# Calculated mean nearest-neighbour distance and minimum optical phonon frequency of crystals of space group R3m that contain fluorine

Below are 7 crystals of space group R3m that contain fluorine. Their mean nearest-neighbour distance and minimum optical phonon frequency were calculated with SevenNet-l3i5+D3(BJ). The program was SevenNet. The mean atomic mass comes from the formula alone. No calculation was needed for it.

| crystal | mean nearest-neighbour distance (Å) | mean atomic mass (u) | min. optical phonon at Γ (cm⁻¹) |
|---|---|---|---|
| KYI2F2 | 2.63 | 70.0 | 35.58 |
| YAgI2F2 | 2.52 | 81.4 | -58.48 |
| LiCd5O3F5 | 2.15 | 50.9 | 42.60 |
| LiScH2F2 | 2.06 | 15.3 | -202.50 |
| LiLaH2F2 | 2.11 | 31.0 | -92.71 |
| LiYI2F2 | 2.50 | 64.6 | -35.16 |
| RbLiBrF | 2.63 | 47.8 | -69.05 |

- As a rule, a higher minimum optical phonon frequency goes with a higher mean atomic mass in this table.
- The tendency does not hold for LiCd5O3F5 and YAgI2F2. The minimum optical phonon frequency of LiCd5O3F5 is 42.60 cm⁻¹, that of YAgI2F2 is -58.48 cm⁻¹. The mean atomic mass of LiCd5O3F5 is 50.9 u, that of YAgI2F2 is 81.4 u, so it is lower for LiCd5O3F5.
- LiCd5O3F5 has the highest minimum optical phonon frequency, with 42.60 cm⁻¹. LiScH2F2 has the lowest, with -202.50 cm⁻¹.

Check the phonon table for negative frequencies. Each one stands for an imaginary frequency. Their presence means that this form of the structure is not stable.